Films that contain tantalum: density of states near the Fermi level and work function

Listed below are the density of states near the Fermi level and work function of 14 films that contain tantalum, as calculated in SIESTA 5.4.2 with PBE. Prior to these calculations, the crystal structures were relaxed with PBEsol.

| crystal | crystal structure | film | DOS within 0.2 eV of the Fermi level (states/eV per atom) | work function (eV) |
|---|---|---|---|---|
| Ta2BP(11-20) | R-3m | 5.0 Å | 0.586 | 4.21 |
| TaWMo(100) | I4mm | 7.9 Å | 1.081 | 3.38 |
| TiTaAl4(010) | Amm2 | 3.9 Å | 0.680 | 3.86 |
| Ta2AsP(010) | Imm2 | 5.1 Å | 0.892 | 4.24 |
| ScTaB2(100) | Pmn2_1 | 9.4 Å | 0.542 | 3.23 |
| TaAlGa2(100) | I-4m2 | 7.6 Å | 0.489 | 4.21 |
| TaC(11-20) | – | 11 Å, C at the surface | 0.599 | 3.69 |
| TaNb3N4(11-20) | P-6m2 | 5.9 Å | 0.670 | 3.56 |
| Ta5Al4Ge6(0001) | – | 11 Å, Al at the surface | 0.596 | 3.91 |
| TaNbN2(11-20) | P-6m2 | 8.8 Å | 0.533 | 3.83 |
| HfTa(11-20) | R-3m | 10.6 Å | 1.369 | 2.97 |
| TaSiC2(11-20) | P3m1 | 4.8 Å | 0.281 | 4.14 |
| Ta3Nb2C5(001) | – | 11 Å, Nb at the surface | 0.318 | 3.47 |
| TaNbC2(11-20) | P-6m2 | 9.1 Å | 0.559 | 3.50 |

Of the crystals in the table, HfTa(11-20) has the highest density of states near the Fermi level (1.369 states/eV per atom) and TaSiC2(11-20) the lowest (0.281 states/eV per atom). For the crystals considered here, the density of states near the Fermi level and the work function vary largely independently of each other. Among the 4 crystals that contain carbon, the density of states near the Fermi level averages 0.439 states/eV per atom, whereas the remaining crystals average 0.744 states/eV per atom.